Point defects in crystals that contain tin compared by distance to the site's neighbours and change in volume per atom

The table lists the distance to the site's neighbours and change in volume per atom of 10 point defects in crystals that contain tin, calculated with PBEsol in VASP.

| crystal | crystal structure | defect | mean distance to neighbours (Å) | change in volume (%) |
|---|---|---|---|---|
| Si3Ge4Sn | Pmm2 | 16.7% In | 2.58 | 3.58 |
| Si5GeSn2 | Cm | 10% Al | 2.49 | 1.25 |
| ZnSnO3 | R-3 | B-doped, cell of 40 atoms | 2.20 | 1.00 |
| SiSn | Imm2 | 6.67% Ge, −1.2% biaxial strain in the (001) plane | 2.62 | 0.50 |
| SnTe | Immm | Pb-doped, −2% biaxial strain in the (110) plane, cell of 32 atoms | 3.15 | 0.27 |
| Sn4Se5S3 | Cm | Sb-doped, cell of 24 atoms | 2.97 | 0.03 |
| Si11Sn | P-4m2 | Ga-doped, cell of 48 atoms | 2.40 | -0.99 |
| Sn2Pb3Se4S | Cm | 16.7% In | 2.94 | -1.55 |
| Si3Ge3Sn2 | Cm | 25% As | 2.57 | -1.97 |
| Si3Sn5 | P-43m | B-doped, cell of 32 atoms | 2.31 | -2.62 |

At 3.15 Å, the distance to the site's neighbours of Pb-doped SnTe is the largest in the table. That of B-doped ZnSnO3, 2.20 Å, is the smallest. In this table the change in volume per atom and the distance to the site's neighbours show no clear relation. Crystals that contain silicon (6 of them) have an average distance to the site's neighbours of 2.50 Å, and the others one of 2.81 Å.